Below you'll find the mean nearest-neighbour distance and effective hole mass of 8 sheets that contain sulfur. Everything was calculated in VASP at the PBE level.

| crystal | mean nearest-neighbour distance (Å) | hole mass (mₑ) |
|---|---|---|
| Bi2TeSeS | 2.92 | 0.621 |
| BiSbSeS2 | 2.77 | 1.761 |
| GeSn3Se7S | 2.64 | 0.362 |
| Zr2Hf2Se3S5 | 2.58 | 0.214 |
| La2Bi2SeS3O2 | 2.56 | 0.156 |
| PtSnSe3S | 2.52 | 0.433 |
| Pd2Pt2Te3Se4S | 2.45 | 1.485 |
| Cu2WSe2S2 | 2.30 | 0.520 |

The range of mean nearest-neighbour distance runs from 2.30 Å for Cu2WSe2S2 up to 2.92 Å for Bi2TeSeS. There's no obvious trend connecting effective hole mass with mean nearest-neighbour distance in these data.